I ran PBEsol calculations in VASP for 11 crystals of space group P3m1, and the table collects the resulting density, mean nearest-neighbour distance and formation energy. The mean atomic mass in the table follows from the formula alone, not from any calculation.

| crystal | density (g/cm³) | mean atomic mass (u) | mean nearest-neighbour distance (Å) | formation energy (eV/atom) |
|---|---|---|---|---|
| In3Pb5 | 10.08 | 173 | 3.3494 | 0.0178 |
| Cu2AgAu | 12.47 | 108 | 2.5906 | 0.0654 |
| BaSrZnAs2 | 5.14 | 88 | 2.8638 | -0.7970 |
| Sr4Al3InSn4 | 4.98 | 85 | 2.9570 | -0.4935 |
| AlGa5BiAs5 | 5.50 | 80 | 2.4794 | -0.2238 |
| Ge3TeSeS | 5.65 | 76 | 2.6890 | -0.1849 |
| FeCu5Se6 | 6.27 | 71 | 2.3459 | -0.0826 |
| TaV2SiC2 | 8.31 | 56 | 2.1479 | -0.5779 |
| Al2SbAsP2 | 3.61 | 52 | 2.4402 | -0.1598 |
| Li3Ag3BrF5 | 5.87 | 43 | 2.2613 | -1.7461 |
| MgZnS2 | 3.06 | 38 | 2.3525 | -1.0969 |

The largest mean nearest-neighbour distance in the table belongs to In3Pb5, at 3.3494 Å, and the smallest to TaV2SiC2, at 2.1479 Å. The mean nearest-neighbour distance and the mean atomic mass largely move in step: the larger the one, the higher the other, as a rule.

The rule does not hold for MgZnS2 compared with TaV2SiC2. Its mean nearest-neighbour distance is larger (2.3525 Å versus 2.1479 Å), but its mean atomic mass is lower (38 u versus 56 u). I found another exception in Sr4Al3InSn4 and Cu2AgAu. Although Sr4Al3InSn4 has the larger mean nearest-neighbour distance of the two, 2.9570 Å versus 2.5906 Å, its mean atomic mass is lower: 85 u against 108 u for Cu2AgAu.